## Films with (110) faces: mean nearest-neighbour distance and surface energy

We calculated mean nearest-neighbour distance and surface energy for 9 films with (110) faces with PET-OMat-S, running UPET 0.3.1. The values follow.

```
crystal      crystal structure    film  mean nearest-neighbour distance (Å)  surface energy (J/m²)
Ru2Mo(110)                C2/m   7.8 Å                                2.554                   2.84
Nb(110)                    bcc  14.0 Å                                2.803                   1.98
CoMoSi(110)       half-Heusler   7.8 Å                                2.334                   1.88
AlFe(110)            CsCl type   4.1 Å                                2.549                   1.66
AlNi(110)            CsCl type  16.2 Å                                2.475                   1.57
InN(110)           zinc blende   3.6 Å                                2.074                   1.07
Au(110)                    bcc   4.6 Å                                2.860                   0.77
GaP(110)           zinc blende   3.8 Å                                2.313                   0.58
Ca(110)                    fcc  17.4 Å                                3.856                   0.47
```

In these data, surface energy does not follow mean nearest-neighbour distance in any clear way. Of all entries, Ru2Mo(110) has the highest surface energy (2.84 J/m²) and Ca(110) the lowest (0.47 J/m²).